### Notes on defect formation energy, outward shift of the neighbours and maximum shift of a host atom in manganese vacancies

For each of 16 manganese vacancies, the defect formation energy, outward shift of the neighbours and maximum shift of a host atom were calculated with PBE, using the unnamed plane-wave code, and are entered in the table.

| crystal | crystal structure | defect | defect formation energy (eV) | mean outward shift of neighbours (Å) | max. shift of a host atom (Å) |
|---|---|---|---|---|---|
| MnNiO3 | R-3 | Mn vacancy, cell of 39 atoms | 5.91 | 0.16 | 0.266 |
| MnAu2 | I4/mmm | Mn vacancy, cell of 26 atoms | 1.07 | -0.04 | 0.051 |
| Mn3O4 | I4_1/amd | Mn vacancy (site 1 of 2), cell of 27 atoms | -2.02 | 0.24 | 0.457 |
| Ta3Mn3Sb2 | Pmm2 | Mn vacancy (14-fold site), cell of 31 atoms | 0.71 | 0.01 | 0.110 |
| VMnO4 | Pmn2_1 | Mn vacancy, cell of 23 atoms | 3.82 | 0.13 | 0.360 |
| MnAl2O4 | spinel | Mn vacancy, cell of 27 atoms | 3.54 | 0.08 | 0.181 |
| MnCoNi6 | P4/mmm | Mn vacancy, cell of 31 atoms | 1.83 | -0.04 | 0.054 |
| MnNiP | P-62m | Mn vacancy, cell of 26 atoms | 0.55 | -0.01 | 0.050 |
| Mn6SnBi | P-6m2 | Mn vacancy (10-fold site), cell of 23 atoms | 0.49 | -0.01 | 0.162 |
| MnHgO3 | cubic perovskite | Mn vacancy, cell of 39 atoms | 6.90 | 0.13 | 0.192 |
| MnO | R-3m | Mn vacancy, cell of 27 atoms | -0.02 | 0.26 | 0.281 |
| MnFeNi | I4mm | Mn vacancy, cell of 53 atoms | 1.41 | -0.04 | 0.169 |
| Mn2NiO3 | P-3m1 | Mn vacancy, cell of 47 atoms | 0.33 | 0.14 | 0.356 |
| MnS | R-3m | Mn vacancy, cell of 27 atoms | 0.95 | 0.14 | 0.153 |
| MnHg | CsCl type | Mn vacancy, cell of 31 atoms | -0.32 | -0.13 | 0.134 |
| Mn3P2 | C2/m | Mn vacancy (11-fold site), cell of 29 atoms | 0.26 | -0.01 | 0.213 |

The largest outward shift of the neighbours in the table is that of the Mn vacancy in MnO (0.26 Å), the smallest that of the Mn vacancy in MnHg (-0.13 Å). On the whole, crystals with a larger maximum shift of a host atom also have a larger outward shift of the neighbours, though not without exception. Compare the Mn vacancy in Mn3P2 with the Mn vacancy in MnS: the Mn vacancy in Mn3P2 has the larger maximum shift of a host atom (0.213 Å against 0.153 Å) but the smaller outward shift of the neighbours (-0.01 Å against 0.14 Å). The Mn vacancy in MnFeNi and the Mn vacancy in Ta3Mn3Sb2 likewise break the pattern. Although the maximum shift of a host atom of the Mn vacancy in MnFeNi is larger (0.169 Å against 0.110 Å), its outward shift of the neighbours is smaller (-0.04 Å against 0.01 Å). For the 7 entries that contain oxygen, the mean outward shift of the neighbours comes to 0.16 Å, against -0.01 Å for the others. Neutral defects only, with energies taken relative to the pure elements as the source and sink of atoms.